## Crystals of space group P-4m2 and their calculated density and minimum optical phonon frequency

Calculations with PET-OMat-S, carried out in UPET, provide the density and minimum optical phonon frequency of the 15 crystals of space group P-4m2 listed in the table below.

| crystal | density (g/cm³) | min. optical phonon at Γ (cm⁻¹) |
|---|---|---|
| CrFeN2 | 5.7 | 184.30 |
| Al2Ga3InN6 | 5.3 | 92.66 |
| Lu2FeRuSi2 | 8.8 | 89.55 |
| Fe3Co3Pt2 | 12.1 | 89.19 |
| Al3CuAs2Te2 | 4.4 | 52.02 |
| CsLiSnN2 | 4.8 | 50.29 |
| Mg4Te3S | 3.4 | 44.58 |
| Ge3Pb | 6.2 | 42.95 |
| Mn2CuAuAs2 | 8.8 | 41.70 |
| ZrTlCuN2 | 6.9 | 34.75 |
| In3AgAs2Te2 | 5.5 | 32.04 |
| HgPbS2 | 6.2 | 25.63 |
| Nb4Pd3P8 | 6.7 | -126.19 |
| Ta2MoSiO8 | 8.0 | -171.43 |
| Zr2HfSiO8 | 6.5 | -214.34 |

For the crystals considered here, the density and the minimum optical phonon frequency vary largely independently of each other. Of the crystals in the table, Fe3Co3Pt2 has the highest density (12.1 g/cm³) and Mg4Te3S the lowest (3.4 g/cm³). The negative entries in the table below are to be read as imaginary frequencies, which show that the structure, as given, is not dynamically stable.